For 7 crystals of four elements, the volume per atom, longitudinal speed of sound and shear modulus were calculated at the SevenNet-0 level using SevenNet. The results are collected in the following table.

```json
[
  {"crystal": "YFeNi2Pt2", "structure": "Amm2", "volume per atom (Å³)": 15.894, "longitudinal speed of sound (km/s)": 4.404, "shear modulus (GPa)": 46.67},
  {"crystal": "Ti2Ta2NbRu5", "structure": "P4/mmm", "volume per atom (Å³)": 15.550, "longitudinal speed of sound (km/s)": 4.917, "shear modulus (GPa)": 32.65},
  {"crystal": "La2YAlO6", "structure": "P2_1", "volume per atom (Å³)": 15.242, "longitudinal speed of sound (km/s)": 5.601, "shear modulus (GPa)": 47.60},
  {"crystal": "Ba2RuSnO6", "structure": "P4/mmm", "volume per atom (Å³)": 14.152, "longitudinal speed of sound (km/s)": 5.755, "shear modulus (GPa)": 68.89},
  {"crystal": "GaInSn2O6", "structure": "R3", "volume per atom (Å³)": 13.066, "longitudinal speed of sound (km/s)": 5.515, "shear modulus (GPa)": 45.38},
  {"crystal": "TiCo2MoSi2", "structure": "Pmn2_1", "volume per atom (Å³)": 12.846, "longitudinal speed of sound (km/s)": 6.462, "shear modulus (GPa)": 53.33},
  {"crystal": "Sc2AlGa2N5", "structure": "R3m", "volume per atom (Å³)": 10.086, "longitudinal speed of sound (km/s)": 7.960, "shear modulus (GPa)": 93.91}
]
```

At one end of the shear modulus range stands Sc2AlGa2N5 with 93.91 GPa. At the other end stands Ti2Ta2NbRu5 with 32.65 GPa. Crystals with a higher longitudinal speed of sound tend to have a higher shear modulus as well. Compare Ti2Ta2NbRu5 and YFeNi2Pt2: the longitudinal speed of sound is 4.917 km/s for Ti2Ta2NbRu5 and 4.404 km/s for YFeNi2Pt2, so Ti2Ta2NbRu5 has the higher longitudinal speed of sound. Its shear modulus, however, is lower: 32.65 GPa against 46.67 GPa.